For 13 crystals of space group R-3m, the Young's modulus and heat capacity at 300 K were computed at the PET-OMAD-S level in UPET 0.3.1 and are listed here.

```
crystal  Young's modulus (GPa)  isobaric heat capacity at 300 K (J/(K·mol of atoms))
CsBiSe2                  40.44                                                    26
CsYTe2                   41.84                                                    25
LuTlTe2                  43.67                                                    25
NaInSe2                  58.02                                                    25
Sr2IN                    65.79                                                    24
K4BeP2                   16.48                                                    24
Li3In2                   52.76                                                    23
P                       168.01                                                    22
SiGe                    113.60                                                    22
Ta2AlB6                 396.72                                                    17
MgHf2B6                 431.76                                                    17
TiTa2B6                 501.41                                                    16
Sc2TiB6                 451.91                                                    16
```

The Young's modulus was highest for TiTa2B6 (501.41 GPa) and lowest for K4BeP2 (16.48 GPa). Crystals with a higher Young's modulus mostly had a lower heat capacity at 300 K, though not in every case. An exception to this was found in LuTlTe2 compared with K4BeP2: 43.67 GPa against 16.48 GPa for the Young's modulus, which is higher for LuTlTe2, but 25 J/(K·mol of atoms) against 24 J/(K·mol of atoms) for the heat capacity at 300 K, which is higher for LuTlTe2. Taking only the 4 crystals that contain boron gave a mean Young's modulus of 445.45 GPa. The other crystals averaged 66.73 GPa.